This table covers 16 crystals that contain vanadium. Its columns give the formation energy, volume per atom and band gap on the k-point mesh. The numbers come from PBE+U calculations run in VASP. Gaps under 0.1 eV are given as zero.

| crystal | structure | formation energy (eV/atom) | volume per atom (Å³) | gap on the k-point mesh (eV) |
|---|---|---|---|---|
| CsVSe2O8 | P321 | -1.62 | 18.92 | 1.9 |
| VCdCoO4 | Pmmn | -1.78 | 12.28 | 1.1 |
| V6AgO15F | Amm2 | -2.08 | 11.56 | 0.0 |
| V2AsO5 | I4_1/amd | -2.10 | 12.83 | 0.0 |
| VTl2SiO5 | P4/nmm | -2.15 | 15.27 | 0.0 |
| Li4VReO6 | C2/c | -2.27 | 9.27 | 0.0 |
| CsV3SbO9 | Pmn2_1 | -2.29 | 13.55 | 1.4 |
| V3AlAgO8 | Cm | -2.37 | 11.02 | 0.9 |
| Rb3V3B2O12 | P31m | -2.46 | 16.01 | 1.8 |
| BaV2O4 | Pca2_1 | -2.55 | 13.80 | 1.4 |
| Sr3VFeO7 | I4mm | -2.73 | 13.22 | 0.0 |
| RbVAlO4 | Cm | -2.74 | 17.72 | 1.8 |
| Sr5V2InO10 | I4/mmm | -2.80 | 14.53 | 0.0 |
| Sm2VSbO7 | Imma | -3.05 | 13.06 | 1.5 |
| CaPrV2O6 | Pmn2_1 | -3.06 | 11.83 | 0.4 |
| TmVO4 | I4_1/amd | -3.22 | 13.32 | 3.0 |

Let us start with the formation energy. CsVSe2O8 has the highest formation energy in the table, at -1.62 eV/atom. TmVO4 has the lowest, at -3.22 eV/atom. The band gap on the k-point mesh and the formation energy do not follow each other in any clear way. Knowing one does not tell you the other in this table.